Below are 14 crystals of space group Imm2 with their Drude plasma energy, Fermi velocity and density. All values were calculated with PBEsol using VASP.

```
crystal  Drude plasma energy (eV)  mean Fermi velocity (×10⁵ m/s)  density (g/cm³)
HfTi3                         3.8                            2.61            7.457
NbMoN2                        5.0                            4.96            8.774
VMoN2                         5.0                            4.09            7.925
Ni3Pt                         5.3                            1.87           13.101
FeCoPt                        5.7                            2.73           13.802
FeCoPd                        5.7                            2.50            9.958
FeCoNi                        5.8                            2.45            9.010
Cu3Pt                         6.3                            6.21           12.861
PtRu3                         6.4                            3.96           15.073
TaNbMo2                       7.1                            6.53           11.827
WMoN2                         7.3                            5.97           12.926
NbWMo2                        7.5                            7.59           12.236
InCuAg                        8.0                           11.96            9.623
InAgSn                        8.5                           10.98            8.410
```

As a tendency, a higher Drude plasma energy goes with a higher Fermi velocity. For FeCoNi and NbMoN2 the order is different: FeCoNi has the higher Drude plasma energy (5.8 eV versus 5.0 eV), while its Fermi velocity (2.45 ×10⁵ m/s) is lower than that of NbMoN2 (4.96 ×10⁵ m/s). A further exception is Ni3Pt against HfTi3. Ni3Pt has the higher Drude plasma energy (5.3 eV against 3.8 eV), yet its Fermi velocity, at 1.87 ×10⁵ m/s, is lower than the 2.61 ×10⁵ m/s of HfTi3. InAgSn has the highest Drude plasma energy (8.5 eV), while HfTi3 has the lowest Drude plasma energy (3.8 eV).